Ionisation energy, electron affinity and minimum direct gap of films that contain antimony

Using r2SCAN as implemented in VASP 6.6.1, we computed the ionisation energy, electron affinity and minimum direct gap of 10 films that contain antimony, and the table shows them side by side. All geometries had first been relaxed with PBEsol, a different method from the one used here.

```
crystal              crystal structure                    film  ionisation energy (eV)  electron affinity (eV)  minimum direct gap (eV)
CaMg2Sb2(0001)                   P-3m1                   7.5 Å                   4.113                   2.264                      2.2
In2BSb3(100)                      Imm2                   4.2 Å                   4.914                   3.848                      1.4
Al2GaSb3(11-20)                   P3m1                   8.7 Å                   4.971                   4.096                      1.3
Ga2In3SbAs4(100)                  Imm2                   8.5 Å                   4.946                   3.889                      1.1
Na3Sb(0001)                   P6_3/mmc                   4.7 Å                   2.785                   1.795                      1.0
InSb(10-10)                   wurtzite                  12.0 Å                   4.729                   3.869                      0.9
HgGeSb2(11-20)                     R3m                   4.5 Å                   4.993                   4.437                      0.6
IrSbTe(100)                     Pca2_1                  16.0 Å                   4.965                   4.572                      0.5
Ga2SbAs(11-20)                     R3m                   6.3 Å                   4.930                   4.768                      0.5
Ga2In2SbAsN2(11-20)                  –  7 Å, Sb at the surface                   4.536                   4.304                      0.4
```

The largest minimum direct gap in the table belongs to CaMg2Sb2(0001), at 2.2 eV, and the smallest minimum direct gap to Ga2In2SbAsN2(11-20), at 0.4 eV. Sorting the table by electron affinity reveals a broad trend: crystals with a larger electron affinity mostly have a smaller minimum direct gap. The rule does not hold for every pair. In2BSb3(100) has a larger electron affinity than Na3Sb(0001) (3.848 eV against 1.795 eV), yet a larger minimum direct gap (1.4 eV against 1.0 eV).